### Overview of the mean nearest-neighbour distance and surface energy of films that contain boron

For 7 films that contain boron, I calculated the mean nearest-neighbour distance and surface energy with PET-OMAD-S+D3(BJ) as implemented in UPET. The results are collected in the following table.

| crystal | crystal structure | film | mean nearest-neighbour distance (Å) | surface energy (J/m²) |
|---|---|---|---|---|
| BP(110) | zinc blende | 16.0 Å | 1.926 | 2.708 |
| AlB2N3(100) | Imm2 | 6.8 Å | 1.570 | 2.303 |
| BAs(110) | zinc blende | 15.3 Å | 2.035 | 2.063 |
| GaBPN(11-20) | R3m | 9.6 Å | 1.715 | 1.858 |
| LiBO2(110) | I-42d | 7.4 Å | 1.542 | 1.288 |
| AlBN2(11-20) | P3m1 | 5.7 Å | 1.543 | 1.268 |
| Ga2BSbAs2(11-20) | P3m1 | 9.7 Å | 2.257 | 1.013 |

Of the crystals in the table, Ga2BSbAs2(11-20) has the largest mean nearest-neighbour distance (2.257 Å) and LiBO2(110) the smallest (1.542 Å). I could not identify a clear trend linking the surface energies to the mean nearest-neighbour distances in this set.